Calculated gap between filled and empty levels and maximum atomic spin moment for a set of point defects in crystals that contain titanium

For 12 point defects in crystals that contain titanium, the gap between filled and empty levels and maximum atomic spin moment given below were computed with the unnamed plane-wave code at the r2SCAN+rVV10 level. The crystal structures entering these calculations had been optimized with r2SCAN.

```
crystal,crystal structure,defect,gap between filled and empty levels (eV),max. spin moment of an atom (μB)
BaTiO3,R3m,"N-doped, cell of 35 atoms",1.22,0.616
ThTi2O6,C2/c,"Mn-doped, cell of 36 atoms",2.90,2.469
Ba2TiPbO6,P4mm,"Ba vacancy, cell of 29 atoms",0.42,0.619
ZrTiO4,C2/m,"Nb-doped, cell of 36 atoms",0.03,0.241
HfTiO4,Pmc2_1,"Hf interstitial, cell of 25 atoms",0.34,0.393
Sr3Ti2O7,I4/mmm,"In-doped, cell of 48 atoms",0.00,0.113
ZrTiPb2O6,P4mm,"In-doped, cell of 30 atoms",0.86,0.164
ZrTi3O8,Pm,"Ti interstitial, cell of 25 atoms",0.26,0.679
CaTiGeO5,C2/c,"P-doped, cell of 32 atoms",1.20,0.380
MgTi2O5,Cmcm,"In-doped, cell of 48 atoms",0.00,0.077
PbTiO3,P4mm,"Re-doped, cell of 40 atoms",0.50,1.482
Ti2Pt2SiGe,P-4m2,"Cu-doped, cell of 24 atoms",0.00,0.143
```

Of all entries, Mn-doped ThTi2O6 shows the largest maximum atomic spin moment, 2.469 μB, whereas the maximum atomic spin moment of In-doped MgTi2O5, 0.077 μB, is the smallest. The maximum atomic spin moment generally follows the gap between filled and empty levels, being larger in crystals whose gap between filled and empty levels is larger. One departure from the trend concerns In-doped ZrTiPb2O6 and the Ti interstitial in ZrTi3O8: the gap between filled and empty levels of In-doped ZrTiPb2O6 is larger (0.86 eV versus 0.26 eV), yet its maximum atomic spin moment (0.164 μB) is smaller than that of the Ti interstitial in ZrTi3O8 (0.679 μB). Likewise, N-doped BaTiO3 does not follow the trend when compared with Re-doped PbTiO3: its gap between filled and empty levels is larger (1.22 eV against 0.50 eV), whereas its maximum atomic spin moment, at 0.616 μB, is smaller than the 1.482 μB of Re-doped PbTiO3.